The table lists maximum gap near the Fermi level and defect formation energy for 8 point defects in crystals that contain indium, calculated with r2SCAN+rVV10 in the unnamed code.

```
crystal      crystal structure                                                                                              defect  max. gap near the Fermi level (eV)  defect formation energy (eV)
Y3Sc4InN8                 Pmmm                                                  N vacancy (next to 4 Sc and 2 Y), cell of 31 atoms                               0.361                           4.0
GaInTeSe                     –                                                                 Se vacancy, sheet, cell of 35 atoms                               0.488                           3.6
Ga2In2TeSe3                 Cm  In-on-Ga antisite (next to 1 Ga and 3 Se), +1% biaxial strain in the (100) plane, cell of 32 atoms                               0.618                          -0.2
Sc2InN3                  P-3m1                                                                   Li interstitial, cell of 49 atoms                               1.079                           2.6
In2O3                     Pbcn                                                           O vacancy (site 1 of 2), cell of 39 atoms                               1.281                           4.4
ScInO3                     R32                                                                        In vacancy, cell of 39 atoms                               2.757                           9.2
ScInSiGeO7                  P1                                                                    H interstitial, cell of 34 atoms                               3.674                           1.7
ScAlGaInO6                  R3                                                                 Al-on-Sc antisite, cell of 40 atoms                               3.772                           1.8
```

In this table the defect formation energy and the maximum gap near the Fermi level show no clear relation. Among the 4 crystals that contain oxygen, the mean maximum gap near the Fermi level is 2.871 eV. Among the others it is 0.636 eV.